Point defects in crystals that contain silicon and their outward shift of the neighbours and gap between filled and empty levels

This table collects calculated outward shift of the neighbours and gap between filled and empty levels for 7 point defects in crystals that contain silicon, obtained with PBEsol as implemented in Quantum ESPRESSO.

```
crystal	crystal structure	defect	mean outward shift of neighbours (Å)	gap between filled and empty levels (eV)
Si5GeN8	Pm	Si vacancy (site 1 of 5), cell of 27 atoms	0.12	0.0
Tl2SiF6	Fm-3m	F vacancy, cell of 35 atoms	0.10	0.3
SiGeO4	C222_1	Si vacancy, cell of 23 atoms	-0.26	1.3
Si2GeSnO8	Cmm2	Sn-on-Si antisite (site 1 of 2), cell of 24 atoms	0.17	2.7
Si11Ge3	R3m	Si vacancy (site 5 of 11), cell of 41 atoms	-0.54	0.0
Si5Ge	C2/m	Si vacancy (site 3 of 5), cell of 23 atoms	0.18	0.4
SiO2	P2_1	Si vacancy (site 1 of 2), cell of 35 atoms	-0.22	1.0
```

The 3 crystals that contain oxygen have a mean gap between filled and empty levels of 1.7 eV, while the others average 0.2 eV. In this set of crystals, the gap between filled and empty levels does not follow the outward shift of the neighbours in any clear way.